Survey of maximum shift of a host atom and density of states near the Fermi level across oxygen vacancies

For each of 8 oxygen vacancies, the maximum shift of a host atom and density of states near the Fermi level given in the table were obtained from PBE calculations carried out with VASP.

| crystal | crystal structure | defect | max. shift of a host atom (Å) | DOS within 0.4 eV of the Fermi level (states/eV per atom) |
|---|---|---|---|---|
| LiInMo3O8 | P3m1 | O vacancy (next to 1 In, 1 Li and 2 Mo), cell of 25 atoms | 0.418 | 0.042 |
| ReWO6 | P4/mmm | O vacancy (next to 1 Re and 1 W), cell of 31 atoms | 0.197 | 0.255 |
| W2SiGeO8 | Pmmm | O vacancy (next to 2 Si), cell of 35 atoms | 0.782 | 0.330 |
| Ag2O | CdI2 type | O vacancy, cell of 26 atoms | 0.129 | 0.435 |
| CdFeO2 | R-3m | O vacancy, cell of 27 atoms | 0.281 | 0.475 |
| Ir3RuO8 | Cmmm | O vacancy (site 2 of 3), cell of 23 atoms | 0.213 | 0.495 |
| IrWO6 | P4/mmm | O vacancy (next to 2 Ir), cell of 31 atoms | 0.126 | 0.510 |
| RhIrO4 | Cmmm | O vacancy (next to 1 Ir and 2 Rh), cell of 23 atoms | 0.065 | 0.557 |

Of all entries, the O vacancy in W2SiGeO8 has the largest maximum shift of a host atom and the O vacancy in RhIrO4 the smallest maximum shift of a host atom, at 0.782 Å and 0.065 Å respectively. The data suggest an inverse tendency: where the density of states near the Fermi level is higher, the maximum shift of a host atom is usually smaller. The O vacancy in CdFeO2 and the O vacancy in ReWO6 go against this tendency. The O vacancy in CdFeO2 has the higher density of states near the Fermi level of the two (0.475 states/eV per atom against 0.255 states/eV per atom). Yet its maximum shift of a host atom is larger: 0.281 Å against 0.197 Å. Crystals that contain iridium, 3 in number, show a mean maximum shift of a host atom of 0.135 Å, while the others show 0.361 Å.